Below are the effective hole mass, mean nearest-neighbour distance and effective electron mass of 9 crystals that contain bromine. The values come from PBE calculations done in GPAW, not from measurement.

| crystal | hole mass (mₑ) | mean nearest-neighbour distance (Å) | electron mass (mₑ) |
|---|---|---|---|
| K2Au2I3Br3 (Fmm2) | 0.178 | 2.7702 | 0.2 |
| Cs4CaSn2PbBr12 (I4/mmm) | 0.176 | 3.1700 | 0.2 |
| CsPbBrCl2 (P4/mmm) | 0.200 | 3.1305 | 0.2 |
| NaBr (CsCl type) | 1.043 | 3.2323 | 0.3 |
| RbAgBr2 (P-3m1) | 1.243 | 3.0955 | 0.3 |
| Sr2IBrCl2 (R3m) | 1.573 | 3.0538 | 0.4 |
| K3BrCl2 (P-3m1) | 1.409 | 3.3202 | 0.4 |
| Rb2SrPbBr6 (P2_1/c) | 0.503 | 3.1395 | 0.4 |
| Na4BrF3 (Pm-3m) | 1.820 | 2.6055 | 0.5 |

As a rule, the effective electron mass tends to be larger where the effective hole mass is larger. Compare RbAgBr2 and Rb2SrPbBr6: RbAgBr2 has a larger effective hole mass, 1.243 mₑ against 0.503 mₑ, and still its effective electron mass of 0.3 mₑ is smaller than the 0.4 mₑ of Rb2SrPbBr6.

Na4BrF3 has the largest effective hole mass in the table, 1.820 mₑ, and Cs4CaSn2PbBr12 the smallest, 0.176 mₑ. The mean effective hole mass is 0.293 mₑ among the 3 crystals that contain lead and 1.211 mₑ among all others.